## Results for crystals of three elements, mean nearest-neighbour distance and formation energy

What follows is a table of mean nearest-neighbour distance and formation energy for 9 crystals of three elements, computed with PET-OMAD-S in UPET. Mean atomic mass in the table comes from the formula, not from the calculations.

```
crystal           mean atomic mass (u)  mean nearest-neighbour distance (Å)  formation energy (eV/atom)
Pb3TeSe2 (P2/m)                  151.2                                 3.08                       -0.46
GaInSb2 (Pmn2_1)                 107.0                                 2.69                       -0.08
Ta5WC6 (Cmmm)                     96.7                                 2.20                       -0.54
AlGaSe3 (R3c)                     66.7                                 2.52                       -0.60
Cu8SiGe3 (I4mm)                   62.9                                 2.41                        0.00
WMo7N8 (P3m1)                     60.5                                 2.15                       -0.61
Nb4Si3C (Pm-3m)                   58.5                                 2.48                       -0.11
Y3InN4 (Pmmm)                     54.7                                 2.39                       -1.36
ZrTi3N4 (C2/m)                    36.4                                 2.10                       -1.93
```

The largest mean nearest-neighbour distance in the table belongs to Pb3TeSe2 at 3.08 Å, and the smallest to ZrTi3N4 at 2.10 Å. There is a tendency for mean nearest-neighbour distance and mean atomic mass to rise together: where the mean nearest-neighbour distance is larger, the mean atomic mass is usually higher too. Nb4Si3C goes against this: its mean nearest-neighbour distance is larger than that of Ta5WC6 (2.48 Å against 2.20 Å), yet its mean atomic mass is lower, 58.5 u against 96.7 u.